### Elastic constant C44, elastic constant C13 and transverse speed of sound of crystals that contain zinc

The table covers 9 crystals that contain zinc. Their elastic constant C44, elastic constant C13 and transverse speed of sound were not measured but calculated, using SevenNet-l3i5 as implemented in SevenNet 0.13.0.

| crystal | structure | C44 (GPa) | C13 (GPa) | transverse speed of sound (km/s) |
|---|---|---|---|---|
| Ta2ZnO6 | P4_2/mnm | 69.6 | 138 | 3.06 |
| HfZn2GeO6 | R3 | 80.2 | 125 | 3.36 |
| MgZnO2 | P3m1 | 43.2 | 88 | 3.23 |
| ZnCdGeSnO6 | R3 | 20.6 | 83 | 2.49 |
| Mg5Zn2O7 | R-3m | 66.0 | 81 | 4.25 |
| Ca2ZnCdO4 | P4/mmm | 62.2 | 80 | 3.48 |
| MgZnO2 | R3m | 36.1 | 75 | 3.22 |
| Zn3Cd2Se2S3 | R3m | 14.9 | 39 | 1.98 |
| ZnHgTeSe | P3m1 | 12.2 | 25 | 1.48 |

The elastic constant C44 ranged from 12.2 GPa for ZnHgTeSe to 80.2 GPa for HfZn2GeO6. A higher elastic constant C13 tended to go with a higher elastic constant C44 in this table. An example that did not follow was MgZnO2 (P3m1) against Mg5Zn2O7. The elastic constant C13 was 88 GPa for MgZnO2 (P3m1) and 81 GPa for Mg5Zn2O7, yet the elastic constant C44 of MgZnO2 (P3m1) (43.2 GPa) was lower than that of Mg5Zn2O7 (66.0 GPa). Calculations of this kind do not show whether a crystal can be made, and some of the crystals here exist only on paper.